For 7 crystals that contain nitrogen, the table lists band gaps. These are calculated values, obtained with optB88-vdW in CP2K. The crystal structures themselves come from an earlier relaxation with PBEsol. The mean atomic mass isn't a calculated result, of course: it follows directly from the formula.

```
crystal,band gap (eV),mean atomic mass (u)
YAl5N6 (P2/m),2.02,25.7
Si3Ge3N8 (P3),3.46,29.6
Sc2Al2GaInN6 (C2),1.84,34.4
Ge3N4 (P31c),2.35,39.1
AlSbN2 (Cm),1.06,44.2
TlCN2 (P6_3/mmc),0.00,61.1
HfNb2N3 (I4/mmm),0.00,67.7
```

In most cases a larger band gap goes with a lower mean atomic mass, although there are exceptions. There are exceptions, such as Si3Ge3N8 compared with YAl5N6. The band gap is larger for Si3Ge3N8, at 3.46 eV rather than 2.02 eV, and yet the mean atomic mass is higher, at 29.6 u rather than 25.7 u.